Band gap and transverse speed of sound of crystals that contain carbon

The table lists 10 crystals that contain carbon with their band gap and transverse speed of sound. Every value comes from my GFN1-xTB calculations in tblite 0.8.0.

| crystal | structure | band gap (eV) | transverse speed of sound (km/s) |
|---|---|---|---|
| Si3Ge3SnC | P3m1 | 0.0 | 2.76 |
| GeC7 | P-43m | 4.5 | 7.85 |
| TaSi5C6 | P31m | 0.0 | 4.20 |
| GeC | P6_3mc | 3.0 | 4.39 |
| Si7PbC8 | F-43m | 1.8 | 5.27 |
| Si9Ge2PbC12 | P3m1 | 2.1 | 5.30 |
| Si9GePb2C12 | P3m1 | 2.2 | 4.81 |
| Si5Ge5PbC | Cm | 0.0 | 2.92 |
| TaSi4C5 | Cm | 0.0 | 4.15 |
| TaSi5C6 | P3m1 | 0.0 | 4.67 |

There is a loose tendency for crystals with a higher transverse speed of sound to have a larger band gap too. I'd point out Si7PbC8 and GeC as a counterexample. Si7PbC8 has a transverse speed of sound of 5.27 km/s and GeC one of 4.39 km/s, while their band gaps are 1.8 eV and 3.0 eV, so the band gap of Si7PbC8 is smaller. If I take only the 3 crystals that contain tantalum, the band gap averages 0.0 eV. The others average 1.9 eV.